## Films that contain sulfur and their computed mean nearest-neighbour distance and surface energy

For 15 films that contain sulfur, the following table gives the mean nearest-neighbour distance and surface energy. These values come from calculations with PET-OMat-S, carried out in UPET 0.3.1.

| crystal | crystal structure | film | mean nearest-neighbour distance (Å) | surface energy (J/m²) |
|---|---|---|---|---|
| MgZn4Se4S(11-20) | R3m | 4.0 Å | 2.38 | 0.248 |
| CsCrS2(11-20) | R-3m | 7.3 Å | 2.62 | 0.227 |
| SnS(010) | Pnma | 4.0 Å | 2.57 | 0.214 |
| TiSnS4(110) | Imma | 7.5 Å | 2.40 | 0.274 |
| BaS(110) | rock salt | 11.2 Å | 3.12 | 0.656 |
| ScInS2(11-20) | P6_3/mmc | 7.3 Å | 2.60 | 0.484 |
| ZnBeTeS(010) | Cm | 7.7 Å | 2.23 | 0.215 |
| KScTeS(11-20) | R3m | 4.1 Å | 2.73 | 0.205 |
| MnCdS2(11-20) | R3m | 8.2 Å | 2.40 | 0.395 |
| ZnBe3Se2S2(11-20) | R3m | 7.2 Å | 2.14 | 0.294 |
| Li4SeS(11-20) | R-3m | 4.2 Å | 2.39 | 0.410 |
| Mg3Te2S(11-20) | P-3m1 | 4.0 Å | 2.57 | 0.267 |
| Cd2SeS(11-20) | R-3m | 8.0 Å | 2.60 | 0.418 |
| Pb5SeS4(010) | Immm | 8.9 Å | 2.92 | 0.226 |
| Hf2P2S(10-11) | P-3m1 | 9.3 Å | 2.49 | 0.938 |

For this set of crystals, the surface energy and the mean nearest-neighbour distance vary largely independently of one another.